## Computed substitution energy and distance to the site's neighbours across point defects in crystals that contain aluminium

We report the substitution energy and distance to the site's neighbours of 10 point defects in crystals that contain aluminium, calculated at the PET-OMat-S level with UPET.

```
crystal	crystal structure	defect	substitution energy (eV)	mean distance to neighbours (Å)
Al2Cu	I4/mcm	Pd-doped, cell of 24 atoms	-1.1	2.602
MnAl12	Im-3	Re-doped, cell of 52 atoms	-0.4	2.721
AlCu	R-3m	Fe-doped, cell of 32 atoms	0.2	2.662
AlInAsP	R3m	Si-doped, cell of 28 atoms	0.2	2.359
ZnAl3	Cu3Au type	Cd-doped, cell of 32 atoms	0.4	2.916
ZnAl	R-3m	In-doped, cell of 32 atoms	0.6	2.924
GaAlSb2	R3m	Ge-doped, cell of 28 atoms	0.8	2.723
TaNbAl6	P4/mmm	W-doped, cell of 32 atoms	1.1	2.819
Al3In2CuO8	Cm	Sn-doped, cell of 28 atoms	1.1	2.141
AlIn4P5	R3m	Pb-doped, cell of 30 atoms	1.3	2.662
```

The highest substitution energy in the table belongs to Pb-doped AlIn4P5 (1.3 eV), the lowest to Pd-doped Al2Cu (-1.1 eV). Across these crystals, distance to the site's neighbours does not follow substitution energy in any evident way. The 3 crystals that contain indium have a mean substitution energy of 0.9 eV, the others 0.2 eV.

Here the defects carry no charge, and their energies assume atoms are exchanged with the pure elements.